Using PW91 in Quantum ESPRESSO, we computed the lattice parameter b and lattice parameter a of 7 crystals of space group Pmmm that contain silicon. The table summarizes what came out. The mean atomic mass is listed for reference only. It is taken from the formula and was not calculated.

| crystal | b (Å) | mean atomic mass (u) | a (Å) |
|---|---|---|---|
| Ti3TaSi4 | 4.42 | 54.6 | 3.598 |
| TiNbSi2 | 3.77 | 49.2 | 3.579 |
| TiTaSi2 | 3.77 | 71.2 | 3.577 |
| Ti3VSi4 | 4.27 | 38.4 | 3.537 |
| Ti3WSi4 | 4.45 | 55.0 | 3.516 |
| TiVSi2 | 3.77 | 38.7 | 3.445 |
| TiMoSi2 | 3.95 | 50.0 | 3.286 |

The lattice parameter a spans a range from 3.286 Å for TiMoSi2 up to 3.598 Å for Ti3TaSi4. Comparing the mean atomic mass column with the lattice parameter a column, we find no clear pattern between the two. The series TiVSi2 3.445 Å, TiNbSi2 3.579 Å, TiTaSi2 3.577 Å replaces a single element by the next one down its group, yet the lattice parameter a goes up at some steps and down at others.